The following entries cover 15 films with (110) faces. Their density of states near the Fermi level, work function and net spin moment per atom are calculated values, obtained with LDA in VASP. The calculations start from structures relaxed beforehand with PBEsol.

```json
[
  {"crystal": "FeRh(110)", "crystal structure": "CsCl type", "film": "4.2 Å", "DOS within 0.2 eV of the Fermi level (states/eV per atom)": 1.11, "work function (eV)": 5.14, "net moment per atom (μB)": 2.1},
  {"crystal": "Fe2NiPt(110)", "crystal structure": "Pmmm", "film": "6.3 Å", "DOS within 0.2 eV of the Fermi level (states/eV per atom)": 0.97, "work function (eV)": 5.40, "net moment per atom (μB)": 1.7},
  {"crystal": "Fe2PdPt(110)", "crystal structure": "Pmmm", "film": "8.7 Å", "DOS within 0.2 eV of the Fermi level (states/eV per atom)": 1.00, "work function (eV)": 5.31, "net moment per atom (μB)": 1.6},
  {"crystal": "FeNi(110)", "crystal structure": "P4/mmm", "film": "10.5 Å", "DOS within 0.2 eV of the Fermi level (states/eV per atom)": 1.01, "work function (eV)": 4.98, "net moment per atom (μB)": 1.6},
  {"crystal": "Fe3Si(110)", "crystal structure": "Fm-3m", "film": "5.9 Å", "DOS within 0.2 eV of the Fermi level (states/eV per atom)": 1.03, "work function (eV)": 5.12, "net moment per atom (μB)": 1.4},
  {"crystal": "CoNi(110)", "crystal structure": "P4/mmm", "film": "3.4 Å", "DOS within 0.2 eV of the Fermi level (states/eV per atom)": 1.54, "work function (eV)": 5.20, "net moment per atom (μB)": 1.2},
  {"crystal": "FeNi2Pt(110)", "crystal structure": "Pmmm", "film": "6.3 Å", "DOS within 0.2 eV of the Fermi level (states/eV per atom)": 1.15, "work function (eV)": 5.52, "net moment per atom (μB)": 1.2},
  {"crystal": "MnRh2Sn(110)", "crystal structure": "Heusler", "film": "4.4 Å", "DOS within 0.2 eV of the Fermi level (states/eV per atom)": 0.79, "work function (eV)": 4.86, "net moment per atom (μB)": 1.1},
  {"crystal": "AlFe(110)", "crystal structure": "CsCl type", "film": "6.0 Å", "DOS within 0.2 eV of the Fermi level (states/eV per atom)": 1.30, "work function (eV)": 5.02, "net moment per atom (μB)": 0.7},
  {"crystal": "TaMn2Al(110)", "crystal structure": "Heusler", "film": "8.4 Å", "DOS within 0.2 eV of the Fermi level (states/eV per atom)": 1.07, "work function (eV)": 4.90, "net moment per atom (μB)": 0.6},
  {"crystal": "CrCo2Si(110)", "crystal structure": "Heusler", "film": "5.9 Å", "DOS within 0.2 eV of the Fermi level (states/eV per atom)": 1.38, "work function (eV)": 5.02, "net moment per atom (μB)": 0.5},
  {"crystal": "TiFe2Sn(110)", "crystal structure": "Heusler", "film": "4.2 Å", "DOS within 0.2 eV of the Fermi level (states/eV per atom)": 1.20, "work function (eV)": 4.31, "net moment per atom (μB)": 0.4},
  {"crystal": "LiTiFePt(110)", "crystal structure": "F-43m", "film": "6.2 Å", "DOS within 0.2 eV of the Fermi level (states/eV per atom)": 1.07, "work function (eV)": 4.15, "net moment per atom (μB)": 0.3},
  {"crystal": "VFe(110)", "crystal structure": "CsCl type", "film": "6.0 Å", "DOS within 0.2 eV of the Fermi level (states/eV per atom)": 1.06, "work function (eV)": 4.83, "net moment per atom (μB)": 0.0},
  {"crystal": "Al2CoAg(110)", "crystal structure": "P4/mmm", "film": "8.1 Å", "DOS within 0.2 eV of the Fermi level (states/eV per atom)": 0.50, "work function (eV)": 4.96, "net moment per atom (μB)": 0.0}
]
```

A larger work function generally goes with a larger net spin moment per atom in this table, with some exceptions. Compared with FeRh(110), FeNi2Pt(110) has the larger work function (5.52 eV against 5.14 eV) and yet the smaller net spin moment per atom (1.2 μB against 2.1 μB). Splitting the table gives a mean net spin moment per atom of 0.4 μB for the 3 crystals that contain aluminium and of 1.1 μB for all others.